Each row is one of 16 bismuth-doped crystals, with its gap between filled and empty levels and maximum atomic spin moment as calculated with r2SCAN in the unnamed code. One thing to keep in mind is that the structures were relaxed beforehand with a different method, PBE.

<table>
<tr><th>crystal</th><th>crystal structure</th><th>defect</th><th>gap between filled and empty levels (eV)</th><th>max. spin moment of an atom (μB)</th></tr>
<tr><td>CsCaCl3</td><td>Cmmm</td><td>Bi-doped, −1.5% biaxial strain in the (110) plane, cell of 30 atoms</td><td>1.33</td><td>0.290</td></tr>
<tr><td>HgS</td><td>P3_221</td><td>Bi-doped, cell of 24 atoms</td><td>0.67</td><td>0.258</td></tr>
<tr><td>Si5GeN8</td><td>I-4</td><td>Bi-doped, cell of 56 atoms</td><td>0.62</td><td>0.145</td></tr>
<tr><td>HfSi5N8</td><td>Pm</td><td>Bi-doped, cell of 42 atoms</td><td>0.57</td><td>0.198</td></tr>
<tr><td>CdSnF6</td><td>R-3</td><td>Bi-doped, +3% biaxial strain in the (0001) plane, cell of 32 atoms</td><td>0.54</td><td>0.136</td></tr>
<tr><td>ZnSiN2</td><td>Pna2_1</td><td>Bi-doped, cell of 32 atoms</td><td>0.32</td><td>0.206</td></tr>
<tr><td>ZrHfSi2O8</td><td>I-4m2</td><td>Bi-doped, cell of 48 atoms</td><td>0.30</td><td>0.155</td></tr>
<tr><td>Si3Ge3N8</td><td>Cc</td><td>Bi-doped, cell of 28 atoms</td><td>0.19</td><td>0.178</td></tr>
<tr><td>ZrHfGe2O8</td><td>I-4</td><td>Bi-doped, cell of 24 atoms</td><td>0.18</td><td>0.164</td></tr>
<tr><td>TiMn2SnO6</td><td>R3</td><td>Bi-doped, cell of 40 atoms</td><td>0.06</td><td>4.146</td></tr>
<tr><td>Zr2HfTiO8</td><td>Pm</td><td>Bi-doped, cell of 48 atoms</td><td>0.03</td><td>0.195</td></tr>
<tr><td>Si4GeSnC2</td><td>Pm</td><td>Bi-doped, cell of 32 atoms</td><td>0.00</td><td>0.173</td></tr>
<tr><td>SiGeSn2O8</td><td>Cmm2</td><td>Bi-doped, cell of 48 atoms</td><td>0.00</td><td>0.128</td></tr>
<tr><td>BeCdTeSe</td><td>P3m1</td><td>Bi-doped, cell of 36 atoms</td><td>0.00</td><td>0.119</td></tr>
<tr><td>NbVZnCdO7</td><td>P1</td><td>Bi-doped, cell of 44 atoms</td><td>0.00</td><td>0.390</td></tr>
<tr><td>MnZn2Te3</td><td>Imm2</td><td>Bi-doped, cell of 36 atoms</td><td>0.00</td><td>4.351</td></tr>
</table>

Here the maximum atomic spin moment doesn't say much about the gap between filled and empty levels, and the two don't line up in any clear way.